### Crystals that contain oxygen: minimum direct gaps

We ran PBE+D3(BJ) calculations in ABINIT 10.8.3 for 12 crystals that contain oxygen. The table shows the resulting minimum direct gaps. All calculations start from structures relaxed with PBE. The mean atomic mass is not a calculated result. It follows from the formula.

| crystal | structure | mean atomic mass (u) | minimum direct gap (eV) |
|---|---|---|---|
| LiO | P6_3/mmc | 11.5 | 2.06 |
| Li4H3BrO3 | P2_1/m | 14.4 | 4.57 |
| Li4H3IO3 | P2_1/m | 18.7 | 4.36 |
| Si2N2O | Cmc2_1 | 20.0 | 4.93 |
| MgSiO3 | C2/c | 20.1 | 4.68 |
| Mg3ZnO4 | Pm-3m | 25.3 | 3.18 |
| SnO2 | P3_221 | 50.2 | 1.90 |
| ZnCdSn2O6 | R3 | 51.1 | 1.18 |
| NaBiO2 | P4mm | 66.0 | 1.57 |
| Sr4As2O | I4/mmm | 73.8 | 1.28 |
| In2Pb2O5 | Ima2 | 80.4 | 1.35 |
| Sr4Bi2O | I4/mmm | 112.1 | 0.95 |

On the whole, the mean atomic mass is lower in crystals whose minimum direct gap is larger. MgSiO3 breaks the pattern when set beside LiO. Its minimum direct gap is larger (4.68 eV against 2.06 eV). Its mean atomic mass, however, is higher (20.1 u against 11.5 u).